The density, volume per atom and formation energy of crystals of space group P2/m that contain tungsten

For 8 crystals of space group P2/m that contain tungsten, the density, volume per atom and formation energy were calculated with PET-MAD-S 1.6, using UPET. The table collects the results. The mean atomic mass is not a calculated result. It follows directly from the formula.

```
crystal   density (g/cm³)  mean atomic mass (u)  volume per atom (Å³)  formation energy (eV/atom)
TaW5                 18.8                 183.4                  16.2                      -0.039
AlW7                 17.3                 164.2                  15.8                       0.014
TaW3                 18.6                 183.1                  16.4                      -0.057
Ta2WMoCN             14.3                 111.3                  12.9                      -0.509
AgW3                 16.9                 164.8                  16.2                       0.500
WMo3N4               11.0                  66.0                  10.0                      -0.465
W3MoSi8               9.1                  72.7                  13.3                      -0.348
NbW7                 17.7                 172.5                  16.2                      -0.022
```

The largest volume per atom belongs to TaW3 (16.4 Å³), the smallest volume per atom to WMo3N4 (10.0 Å³). The mean atomic mass and the volume per atom tend to rise together: a higher mean atomic mass usually comes with a larger volume per atom.

The tendency does not hold for TaW5 and TaW3. The mean atomic mass of TaW5 is higher (183.4 u against 183.1 u), but its volume per atom is smaller (16.2 Å³ against 16.4 Å³). The 3 crystals that contain molybdenum have a mean volume per atom of 12.1 Å³, the others one of 16.2 Å³.